Table of band gap and maximum zone-centre phonon frequency without LO shift for crystals that contain nitrogen

Using SIESTA, the band gap and maximum zone-centre phonon frequency without LO shift of 6 crystals that contain nitrogen were calculated with PBE. The results are tabulated below.

| crystal | structure | band gap (eV) | max. phonon at Γ, no LO shift (cm⁻¹) |
|---|---|---|---|
| ScInN2 | Pmmn | 1.572 | 550.40 |
| Zr2SN2 | P-3m1 | 0.535 | 575.32 |
| Mg2ZnN2 | P-3m1 | 0.517 | 509.03 |
| MgGeN2 | P3m1 | 0.000 | 774.59 |
| ZrGeN2 | P4/mmm | 0.000 | 418.52 |
| ZrVN2 | P-6m2 | 0.000 | 647.91 |

No clear relation between the maximum zone-centre phonon frequency without LO shift and the band gap is seen in this table. The mean band gap is 0.178 eV for the 3 crystals that contain zirconium and 0.696 eV for all others.